Computed density of states near the Fermi level, distance to the site's neighbours and change in volume per atom, aluminium-doped crystals

This page collects density of states near the Fermi level, distance to the site's neighbours and change in volume per atom for 6 aluminium-doped crystals. All values come from PBE calculations in VASP.

\begin{tabular}{lrrrrr}
\hline
crystal & crystal structure & defect & DOS within 0.4 eV of the Fermi level (states/eV per atom) & mean distance to neighbours (Å) & change in volume (\%) \\
\hline
MgAg3 & Cmmm & Al-doped, cell of 32 atoms & 0.29 & 2.92 & -0.673 \\
WSiGe & I4mm & Al-doped, cell of 27 atoms & 0.22 & 2.69 & -0.120 \\
V3Co & Pm-3n & Al-doped, cell of 32 atoms & 1.07 & 2.64 & 1.160 \\
Ca2ZnSi2Ge & Pmm2 & Al-doped, cell of 24 atoms & 0.37 & 2.42 & 0.517 \\
ScTi3N4 & Pm-3m & Al-doped, cell of 32 atoms & 0.38 & 2.09 & -0.481 \\
Be2B & antifluorite & Al-doped, cell of 48 atoms & 0.26 & 2.08 & 2.005 \\
\hline
\end{tabular}

The density of states near the Fermi level ranges from 0.22 states/eV per atom for Al-doped WSiGe to 1.07 states/eV per atom for Al-doped V3Co. We find no clear link between distance to the site's neighbours and density of states near the Fermi level in these data.